Numerical results for crystals that contain oxygen: density and mean nearest-neighbour distance

The following table holds the density and mean nearest-neighbour distance of 20 crystals that contain oxygen. The values come from calculations in UPET 0.3.1 with PET-OMAD-S. Unlike the other columns, the mean atomic mass comes directly from the formula. Not all of these crystals are necessarily possible to make. Calculations of this type cannot decide that, and some exist only on paper.

| crystal | structure | density (g/cm³) | mean nearest-neighbour distance (Å) | mean atomic mass (u) |
|---|---|---|---|---|
| SiGe3O8 | C2 | 3.522 | 1.700 | 31 |
| Al2O3 | R3m | 3.711 | 1.870 | 20 |
| ScAlO3 | C2/m | 3.854 | 1.913 | 24 |
| GaSiO3 | P-31m | 4.206 | 1.807 | 29 |
| MgZnO2 | P-4m2 | 4.257 | 1.973 | 30 |
| LiIO3 | P6_3 | 4.783 | 1.928 | 36 |
| WMoSn2O10 | Pm | 5.065 | 1.848 | 48 |
| Sr2MgTeO6 | Fm-3m | 5.516 | 2.142 | 42 |
| MgTaVO6 | Cm | 5.583 | 1.816 | 39 |
| ZrTiO4 | R-3m | 5.645 | 2.087 | 34 |
| MgCd3O4 | P3m1 | 5.837 | 2.106 | 53 |
| Ba3CaNb2O9 | P-3m1 | 5.961 | 2.172 | 52 |
| Y2Hf2O7 | C2/m | 6.128 | 2.005 | 59 |
| Cu3AgO2 | R-3m | 6.655 | 1.890 | 55 |
| LiLaBi2O7 | I-4m2 | 6.698 | 2.131 | 61 |
| Ba4Zr3HfO12 | Im-3m | 6.806 | 2.257 | 60 |
| InOF | R-3m | 6.984 | 2.214 | 50 |
| BaSrHf2O6 | Fm-3m | 8.018 | 2.233 | 68 |
| SiPbO3 | cubic perovskite | 9.232 | 2.007 | 57 |
| Au4S3O3 | C2 | 9.281 | 2.116 | 93 |

The mean nearest-neighbour distance ranges from 1.700 Å for SiGe3O8 to 2.257 Å for Ba4Zr3HfO12. The density and the mean nearest-neighbour distance tend to rise together: where the density is higher, the mean nearest-neighbour distance is mostly larger as well. Cu3AgO2 and Sr2MgTeO6 depart from this tendency. The density of Cu3AgO2 is higher (6.655 g/cm³ against 5.516 g/cm³), but its mean nearest-neighbour distance is smaller (1.890 Å against 2.142 Å). Likewise, SiPbO3 has a higher density than Ba3CaNb2O9 (9.232 g/cm³ against 5.961 g/cm³) and still shows a smaller mean nearest-neighbour distance (2.007 Å against 2.172 Å).